I used GPAW with PBEsol+D3(BJ) to calculate the minimum direct gap, effective electron mass, effective hole mass and mean nearest-neighbour distance of 8 crystals of three elements, and the table lists the results.

<table>
<tr><th>crystal</th><th>structure</th><th>minimum direct gap (eV)</th><th>electron mass (mₑ)</th><th>hole mass (mₑ)</th><th>mean nearest-neighbour distance (Å)</th></tr>
<tr><td>AlGa2Sb3</td><td>P3m1</td><td>0.482</td><td>0.04</td><td>0.1</td><td>2.6222</td></tr>
<tr><td>KAlSi</td><td>half-Heusler</td><td>0.615</td><td>0.05</td><td>0.2</td><td>2.8390</td></tr>
<tr><td>ZnHgS2</td><td>P-4m2</td><td>0.572</td><td>0.08</td><td>0.2</td><td>2.3648</td></tr>
<tr><td>MgHgS2</td><td>R3m</td><td>0.814</td><td>0.11</td><td>0.3</td><td>2.4510</td></tr>
<tr><td>MgSiP2</td><td>I-42d</td><td>1.026</td><td>0.34</td><td>0.3</td><td>2.3050</td></tr>
<tr><td>InHF2</td><td>P4/mmm</td><td>2.223</td><td>0.28</td><td>0.6</td><td>1.9624</td></tr>
<tr><td>NaICl2</td><td>R-3m</td><td>2.195</td><td>0.87</td><td>1.2</td><td>2.6920</td></tr>
<tr><td>Na3ClO</td><td>Pm-3m</td><td>2.222</td><td>0.35</td><td>1.6</td><td>2.3872</td></tr>
</table>

At 1.6 mₑ, the effective hole mass of Na3ClO is the largest in the set. The smallest effective hole mass belongs to AlGa2Sb3, with 0.1 mₑ. As a tendency, the effective electron mass and the effective hole mass rise together: the crystals whose effective electron mass is larger are mostly those whose effective hole mass is larger. Compared with InHF2, MgSiP2 has a larger effective electron mass, 0.34 mₑ against 0.28 mₑ. Its effective hole mass, however, is smaller: 0.3 mₑ for MgSiP2 and 0.6 mₑ for InHF2.